# Tabulated minimum direct gap, ionisation energy and electron affinity of films that contain indium

This memo reports the minimum direct gap, ionisation energy and electron affinity of 12 films that contain indium. All values were calculated with PBEsol using SIESTA. All crystal structures had been relaxed with PBE before the present calculations were made.

```
crystal            crystal structure    film  minimum direct gap (eV)  ionisation energy (eV)  electron affinity (eV)
In2Ge2O7(110)                   C2/m  10.6 Å                     1.51                   7.229                     5.9
GaInO3(0001)                     R-3   9.5 Å                     1.72                   6.301                     4.6
ZnAlInO4(11-20)                  R3m   6.6 Å                     1.79                   6.206                     4.5
GaInP2(11-20)                    R3m   4.1 Å                     2.05                   5.512                     3.6
AgInTe2(11-20)                   R3m   4.7 Å                     1.55                   5.427                     3.9
Ga3InAs4(010)                     Cm   4.1 Å                     1.86                   5.418                     3.6
GaInAs2(100)                      C2   8.4 Å                     1.03                   4.961                     3.9
Ga4InSb5(11-20)                  R3m   4.5 Å                     1.37                   4.788                     3.7
In3SbAs2(100)                   Imm2   8.9 Å                     0.83                   4.779                     4.0
GaInSbAs(11-20)                  R3m   6.6 Å                     0.53                   4.751                     4.4
AlIn2Sb2As(11-20)               P3m1   6.7 Å                     0.50                   4.751                     4.5
In2MoO6(001)                P4_2/mnm   9.6 Å                     1.29                   4.710                     3.5
```

The minimum direct gap ranges from 0.50 eV for AlIn2Sb2As(11-20) to 2.05 eV for GaInP2(11-20). The data indicate that minimum direct gap and ionisation energy tend to increase together. A larger minimum direct gap is mostly accompanied by a higher ionisation energy.

The tendency is not followed by Ga3InAs4(010) and In2Ge2O7(110). Here Ga3InAs4(010) has the larger minimum direct gap, 1.86 eV compared with 1.51 eV, while its ionisation energy of 5.418 eV is lower than the value of 7.229 eV for In2Ge2O7(110). A mean minimum direct gap of 0.81 eV is obtained for the 4 crystals that contain antimony, against 1.60 eV for all others.